# Results for point defects in crystals that contain indium: distance to the site's neighbours and change in volume per atom

This table holds distance to the site's neighbours and change in volume per atom of 8 point defects in crystals that contain indium, each computed with PBEsol using the unnamed plane-wave code.

| crystal | crystal structure | defect | mean distance to neighbours (Å) | change in volume (%) |
|---|---|---|---|---|
| InSb | zinc blende | 6.25% Gd | 2.9823 | 1.60 |
| Al2In2SbAs3 | Pmm2 | Te-doped, cell of 32 atoms | 2.8090 | 2.19 |
| AlIn3Sb3N | R3m | Si-doped, +1.2% biaxial strain in the (0001) plane, cell of 32 atoms | 2.5050 | 1.82 |
| InO | I4/mmm | 10% Pb | 2.2979 | 3.63 |
| ScInN2 | P3m1 | C-doped, cell of 36 atoms | 2.2719 | 0.63 |
| InCu7O4 | C2/m | F-doped, cell of 36 atoms | 2.2390 | -5.87 |
| InN | wurtzite | Ag-doped, cell of 36 atoms | 2.2008 | 0.03 |
| In2CS | P3m1 | 5.56% Sn, +1% biaxial strain in the (0001) plane | 2.1530 | 0.27 |

The change in volume per atom is largest for InO with 10% Pb and smallest for F-doped InCu7O4, at 3.63 % and -5.87 %. As a rule, though not without exceptions, a crystal with a larger change in volume per atom also has a larger distance to the site's neighbours. InO with 10% Pb and InSb with 6.25% Gd run against this: InO with 10% Pb has the larger change in volume per atom (3.63 % against 1.60 %), yet its distance to the site's neighbours is smaller, 2.2979 Å against 2.9823 Å. Likewise, In2CS with 5.56% Sn has a larger change in volume per atom than F-doped InCu7O4 (0.27 % against -5.87 %) while its distance to the site's neighbours (2.1530 Å) is smaller than that of F-doped InCu7O4 (2.2390 Å).